### Crystals that contain iodine: maximum zone-centre phonon frequency without LO shift, mean nearest-neighbour distance and minimum optical phonon frequency

Please find below the maximum zone-centre phonon frequency without LO shift, mean nearest-neighbour distance and minimum optical phonon frequency of 10 crystals that contain iodine, which I calculated with MACE-MPA-0 in MACE.

```
crystal	structure	max. phonon at Γ, no LO shift (cm⁻¹)	mean nearest-neighbour distance (Å)	min. optical phonon at Γ (cm⁻¹)
VHI	P6_3/mmc	1985.69	2.10	-195.58
Li6S2ICl	P4/mmm	576.56	2.52	-150.49
In2ICl	P4/mmm	70.61	3.40	-60.56
CsSnPbI5	Fmmm	131.53	3.19	-52.89
Tl2TeI6	Fm-3m	151.55	3.22	-36.35
Cu5AuI6	P3m1	145.83	2.64	14.51
LiAgIBr	R3m	189.07	2.86	17.30
NaNdBiI	P4/mmm	135.18	3.24	47.15
Th2AsIO2	P4mm	447.89	2.63	60.77
SrICl	half-Heusler	111.53	3.30	82.79
```

Of the crystals in the table, In2ICl has the largest mean nearest-neighbour distance, at 3.40 Å, and VHI has the smallest mean nearest-neighbour distance, at 2.10 Å. There is a general tendency for the maximum zone-centre phonon frequency without LO shift to be lower where the mean nearest-neighbour distance is larger. For Tl2TeI6 and CsSnPbI5 the tendency is reversed. The mean nearest-neighbour distance is 3.22 Å for Tl2TeI6 and 3.19 Å for CsSnPbI5, while the maximum zone-centre phonon frequency without LO shift is 151.55 cm⁻¹ and 131.53 cm⁻¹, so that the maximum zone-centre phonon frequency without LO shift of Tl2TeI6 is higher despite its larger mean nearest-neighbour distance. For the phonon frequencies in the table, a minus sign marks an imaginary frequency. A structure with such a frequency is not stable as it stands.